Point defects in crystals that contain silicon: distance to the site's neighbours and change in volume per atom

This table holds calculated distance to the site's neighbours and change in volume per atom for 9 point defects in crystals that contain silicon. The method is optB88-vdW, the program SIESTA.

| crystal | crystal structure | defect | mean distance to neighbours (Å) | change in volume (%) |
|---|---|---|---|---|
| CoNi3Si8 | Cmmm | Au-doped, cell of 24 atoms | 2.5588 | 4.887 |
| Zr3SiO8 | Cmmm | Sb-doped, cell of 24 atoms | 2.1850 | 1.187 |
| SiGe3O8 | Cmmm | Sb-doped, cell of 24 atoms | 2.0686 | 6.228 |
| SiGe | R3m | 25% C | 2.2075 | -13.224 |
| Si6GeC5 | P31m | 16.7% Bi | 2.4712 | 12.229 |
| SiGe2Sn | R3m | 25% B | 2.2470 | -5.246 |
| CdSiP2 | I-42d | Mo-doped, cell of 40 atoms | 2.3696 | -0.865 |
| SiO2 | C2/c | Ge-doped, cell of 24 atoms | 1.7626 | 1.885 |
| TaSiC2 | P3m1 | 11.1% B | 1.7979 | -1.649 |

Sorting by distance to the site's neighbours leaves the change in volume per atom without any clear pattern.